The data set covers 7 crystals of space group P-4m2. Their density of states near the Fermi level, Fermi velocity and elastic constant C13 are computed values, from PBEsol calculations run in VASP 6.6.1.

| crystal | DOS within 0.2 eV of the Fermi level (states/eV per atom) | mean Fermi velocity (×10⁵ m/s) | C13 (GPa) |
|---|---|---|---|
| TlCuO2 | 0.646 | 1.37 | 95 |
| NbSiC2 | 0.631 | 3.52 | 150 |
| Ni2NCl | 0.546 | 1.46 | 99 |
| InAuSb2 | 0.488 | 6.93 | 50 |
| Al2SbAs | 0.373 | 9.35 | 46 |
| CdCuO2 | 0.246 | 4.80 | 81 |
| GaInBi2 | 0.120 | 6.30 | 31 |

In most cases, the entries with a higher elastic constant C13 are also those with a higher density of states near the Fermi level. The trend does not hold for NbSiC2 and TlCuO2. Although NbSiC2 has the higher elastic constant C13 of the two (150 GPa versus 95 GPa), its density of states near the Fermi level of 0.631 states/eV per atom is lower than that of TlCuO2 (0.646 states/eV per atom).